### Crystals of three elements and their calculated formation energy and volume per atom

The formation energy and volume per atom of 9 crystals of three elements were calculated with PBE, using GPAW, and are collected in the table. Unlike the other quantities, the mean atomic mass is obtained from the formula rather than from the calculations.

```
crystal           formation energy (eV/atom)  mean atomic mass (u)  volume per atom (Å³)
Si3Pb2C5 (P3m1)                         0.68                 55.87                  13.6
Si3Ge2C (I-4m2)                         0.31                 40.25                  17.6
Ga3Sb2As (I-4m2)                       -0.21                 87.94                  27.9
Li2GaPb (P4/mmm)                       -0.24                 72.70                  19.5
HgPbSe2 (P3m1)                         -0.29                141.43                  35.4
GaAlAs2 (Ima2)                         -0.41                 61.64                  23.8
ZrTiGe2 (Amm2)                         -0.52                 71.09                  17.8
TiMo2B6 (R-3m)                         -0.58                 33.85                   8.7
Y2AgGe2 (P4/mbm)                       -0.74                 86.19                  21.9
```

With 35.4 Å³, HgPbSe2 shows the largest volume per atom of the crystals listed, whereas TiMo2B6 shows the smallest volume per atom, 8.7 Å³. Crystals with a higher mean atomic mass tend to have a larger volume per atom. The tendency does not hold for Li2GaPb relative to GaAlAs2: with 72.70 u against 61.64 u, Li2GaPb has the higher mean atomic mass, but its volume per atom of 19.5 Å³ is smaller than that of GaAlAs2, 23.8 Å³.